Films with (10-11) faces: mean nearest-neighbour distance and surface energy

This table gives calculated values of the mean nearest-neighbour distance and surface energy for 11 films with (10-11) faces. The calculations were carried out with EAM in LAMMPS 22 Jul 2025.

```
crystal          crystal structure    film  mean nearest-neighbour distance (Å)  surface energy (J/m²)
Ag(10-11)                 P6_3/mmc   9.0 Å                               2.8564                    0.7
AlAg4(10-11)                  R-3m  10.0 Å                               2.8025                    1.1
AgAu(10-11)                   R-3m   7.5 Å                               2.7711                    1.0
AlAg(10-11)                   R-3m   5.1 Å                               2.7596                    1.1
Pd2Pt3(10-11)                 R-3m   7.1 Å                               2.6442                    2.2
Ru(10-11)                      hcp   8.2 Å                               2.6430                    3.0
Ni3Au2(10-11)                 R-3m   9.4 Å                               2.5198                    1.3
Cu4Au(10-11)                  R-3m   4.6 Å                               2.4856                    1.5
Cu3Pt2(10-11)                 R-3m   4.6 Å                               2.4831                    2.2
FeNi2Pt2(10-11)               R-3m   4.6 Å                               2.4555                    2.2
Ni(10-11)                      hcp   7.5 Å                               2.4514                    1.8
```

Of all the entries, Ag(10-11) shows the lowest surface energy and Ru(10-11) the highest, with values of 0.7 J/m² and 3.0 J/m² respectively. Crystals with a larger mean nearest-neighbour distance tend to have a lower surface energy, although the relation is not strict. The comparison of Ru(10-11) with Ni(10-11) runs against this pattern. Although Ru(10-11) has a larger mean nearest-neighbour distance (2.6430 Å versus 2.4514 Å), its surface energy of 3.0 J/m² is higher than that of Ni(10-11) (1.8 J/m²). Grouping the table shows a difference in surface energy: a mean of 1.0 J/m² for the 4 crystals that contain silver, and 2.0 J/m² for the rest.